Crystals that contain mercury: mean nearest-neighbour distance, formation energy and density

The table lists the mean nearest-neighbour distance, formation energy and density of 13 crystals that contain mercury, calculated with PBEsol in Quantum ESPRESSO. Keep in mind that such calculations do not show whether a crystal can be made. Some of the crystals listed exist only on paper.

| crystal | mean nearest-neighbour distance (Å) | formation energy (eV/atom) | density (g/cm³) |
|---|---|---|---|
| HgTe (P6_422) | 2.851 | -0.06 | 8.84 |
| Hg6Te5Se (P-3m1) | 2.960 | -0.06 | 10.07 |
| ZnHg3Te3Se (P4/mmm) | 2.923 | -0.07 | 9.31 |
| ZnHg6Te6Se (R3m) | 2.760 | -0.15 | 7.61 |
| ZnHg7Te5Se3 (R3m) | 2.702 | -0.16 | 7.68 |
| CdHg4Te5 (R3m) | 2.823 | -0.17 | 7.43 |
| MgHg4Te2Se3 (R3m) | 2.681 | -0.33 | 7.13 |
| La2Hg (I4/mmm) | 3.299 | -0.35 | 8.80 |
| SrHg2As2 (I4/mmm) | 2.841 | -0.37 | 8.68 |
| ZnHgSeS (Pmm2) | 2.422 | -0.44 | 6.60 |
| Zn3Cd3HgSe7 (R3m) | 2.508 | -0.52 | 5.96 |
| MgHgO2 (R3m) | 2.026 | -1.40 | 7.44 |
| Ba2Ca2Zn3HgO8 (P4/mmm) | 2.133 | -1.95 | 6.10 |

Compared pair by pair, the crystal whose density is higher usually has the larger mean nearest-neighbour distance too. The tendency does not hold for MgHgO2 and Zn3Cd3HgSe7. Although MgHgO2 has a higher density (7.44 g/cm³ against 5.96 g/cm³), its mean nearest-neighbour distance of 2.026 Å is smaller than the 2.508 Å of Zn3Cd3HgSe7.

Also compare ZnHg3Te3Se with La2Hg. Although the density of ZnHg3Te3Se is higher (9.31 g/cm³ versus 8.80 g/cm³), its mean nearest-neighbour distance is smaller (2.923 Å versus 3.299 Å). CdHg4Te5 and MgHgO2 have nearly the same density, 7.43 g/cm³ and 7.44 g/cm³, but clearly different mean nearest-neighbour distances: 2.823 Å and 2.026 Å.